For 6 crystals with the rock-salt structure that contain chlorine, the minimum direct gaps were calculated with PBE in Elk and collected in the table below. The crystal structures had been relaxed beforehand with PBEsol. Mean atomic masses were taken from the composition given by each formula and were not part of the calculated results.

```
crystal  minimum direct gap (eV)  mean atomic mass (u)
KCl                        5.268                  37.3
LiCl                       6.552                  21.2
RbCl                       5.058                  60.5
CsCl                       5.093                  84.2
NaCl                       5.194                  29.2
AgCl                       3.208                  71.7
```

The crystals with the higher mean atomic mass generally had the smaller minimum direct gap. An exception was KCl: its mean atomic mass of 37.3 u was higher than the 29.2 u of NaCl, yet its minimum direct gap, 5.268 eV, was larger than that of NaCl, 5.194 eV. Down the group, the minimum direct gap did not change in one direction throughout: LiCl 6.552 eV, NaCl 5.194 eV, KCl 5.268 eV, RbCl 5.058 eV, CsCl 5.093 eV.